This page gathers surface energy, mean nearest-neighbour distance and band gap for 14 films that contain cadmium. None of these numbers are measured. They come from PBEsol calculations run in the unnamed code.

\begin{tabular}{lrrrrr}
\hline
crystal & crystal structure & film & surface energy (J/m²) & mean nearest-neighbour distance (Å) & band gap (eV) \\
\hline
CdHg2Se2S(100) & Cmc2\_1 & 6.4 Å & 0.20 & 2.56 & 1.47 \\
ZnCdHg4Se6(010) & Cm & 12.8 Å & 0.20 & 2.54 & 0.51 \\
CdTe(11-20) & wurtzite & 4.6 Å & 0.22 & 2.73 & 2.29 \\
Mg2Cd3Te3Se2(010) & Cm & 6.7 Å & 0.37 & 2.63 & 1.84 \\
Ga4CdBi4S(010) & R3m & 6.6 Å & 0.38 & 2.62 & 0.15 \\
MgZnCd2S4(11-20) & P3m1 & 8.0 Å & 0.42 & 2.38 & 2.23 \\
CdS(110) & zinc blende & 6.2 Å & 0.46 & 2.47 & 1.75 \\
Mg2CdSeS2(010) & Cmc2\_1 & 7.1 Å & 0.47 & 2.42 & 2.49 \\
Cd2Ag3BiO6(010) & C2/m & 15.2 Å & 0.55 & 2.09 & 0.00 \\
CdO(10-10) & wurtzite & 6.3 Å & 0.75 & 2.10 & 0.62 \\
CdCN2(10-10) & R-3m & 4.1 Å & 0.92 & 1.47 & 0.00 \\
Mg2ZnCdO4(11-20) & P3m1 & 6.6 Å & 1.06 & 1.94 & 1.76 \\
Mg2Zn3CdO6(10-10) & P31m & 5.0 Å & 1.21 & 1.92 & 1.86 \\
ZnCdO2(010) & Pmn2\_1 & 18.3 Å & 2.14 & 1.99 & 0.00 \\
\hline
\end{tabular}

If you compare pairs of crystals, the one with the larger mean nearest-neighbour distance mostly has the lower surface energy. An example that breaks the pattern: ZnCdO2(010) (mean nearest-neighbour distance 1.99 Å, surface energy 2.14 J/m²) and CdCN2(10-10) (mean nearest-neighbour distance 1.47 Å, surface energy 0.92 J/m²). Although the mean nearest-neighbour distance of ZnCdO2(010) is larger, its surface energy is higher.